We calculate the density of states near the Fermi level and Fermi velocity of 6 crystals of space group I4/mmm with WC, using FLEUR, and collect the values in the table below. The crystal structures come from a prior relaxation with LDA. The calculations do not produce the mean atomic mass. It comes directly from the chemical formula.

```
crystal  DOS within 0.2 eV of the Fermi level (states/eV per atom)  mean atomic mass (u)  mean Fermi velocity (×10⁵ m/s)
CdAg3                                                         0.26                109.00                            14.0
CaAg3                                                         0.42                 90.92                             7.8
MgAg3                                                         0.27                 86.98                            12.8
LiAg3                                                         0.27                 82.64                            11.0
Ni                                                            1.33                 58.69                             3.4
Fe2Ni                                                         0.84                 56.79                             3.4
```

Where the density of states near the Fermi level is higher, the Fermi velocity is mostly lower.